The table below lists the Poisson's ratio, shear modulus and formation energy of 7 crystals that contain selenium, as calculated with PBEsol in GPAW 26.7.0.

| crystal | structure | Poisson's ratio | shear modulus (GPa) | formation energy (eV/atom) |
|---|---|---|---|---|
| GeSe2 | I-42d | 0.2476 | 11 | -0.2286 |
| InCuSeS | Pmm2 | 0.3466 | 24 | -0.4609 |
| BeCd2Se3 | P3m1 | 0.3498 | 19 | -0.5453 |
| Pb6SeS5 | C2/m | 0.2678 | 32 | -0.5484 |
| AlAgSe2 | I-42d | 0.3689 | 18 | -0.5669 |
| BeSe | zinc blende | 0.2271 | 53 | -0.8077 |
| Na2CdSe2 | Ibam | 0.3292 | 9 | -0.8505 |

At the upper end of the formation energy values stands GeSe2, with -0.2286 eV/atom. At the lower end stands Na2CdSe2, with -0.8505 eV/atom. Comparing the formation energy with the Poisson's ratio across the table reveals no evident trend. A similar formation energy does not imply a similar Poisson's ratio: BeCd2Se3 and Pb6SeS5, at -0.5453 eV/atom and -0.5484 eV/atom, have Poisson's ratio values of 0.3498 and 0.2678.